Ran 10 films that contain copper in VASP with HSE06. The table lists the resulting electron affinity, minimum direct gap and ionisation energy. Geometry came from an earlier relaxation with PBE, not with the method used here.

| crystal | crystal structure | film | electron affinity (eV) | minimum direct gap (eV) | ionisation energy (eV) |
|---|---|---|---|---|---|
| LaCuSO(11-20) | P-6m2 | 8.0 Å | 1.415 | 2.953 | 4.2 |
| LaCuO2(11-20) | R-3m | 7.7 Å | 1.335 | 3.524 | 4.8 |
| CuInS2(110) | I-42d | 5.9 Å | 3.985 | 1.976 | 6.0 |
| AlGaCu2O4(11-20) | P-3m1 | 7.4 Å | 3.357 | 2.297 | 5.7 |
| InCuSe2(100) | Pmn2_1 | 4.1 Å | 4.236 | 1.359 | 5.6 |
| CuSbS2(010) | Pnma | 9.6 Å | 4.259 | 1.863 | 5.7 |
| Cu2HgI4(101) | I-42m | 16.7 Å | 4.250 | 1.916 | 6.2 |
| Cu3AgO2(0001) | R-3m | 12.3 Å | 4.137 | 2.116 | 6.2 |
| ScCuS2(11-20) | P3m1 | 3.8 Å | 3.272 | 2.805 | 6.0 |
| Cu3I2Br(100) | Imm2 | 8.5 Å | 2.844 | 2.950 | 5.8 |

Trend: larger electron affinity, smaller minimum direct gap. It holds for most rows, not all. Compare CuSbS2(010) and InCuSe2(100). CuSbS2(010) has the larger electron affinity, 4.259 eV against 4.236 eV. But its minimum direct gap is larger, 1.863 eV against 1.359 eV.

Mean electron affinity for the 4 crystals that contain oxygen: 2.561 eV. For the rest: 3.808 eV. Largest value of electron affinity is for CuSbS2(010) (4.259 eV). Smallest is for LaCuO2(11-20) (1.335 eV).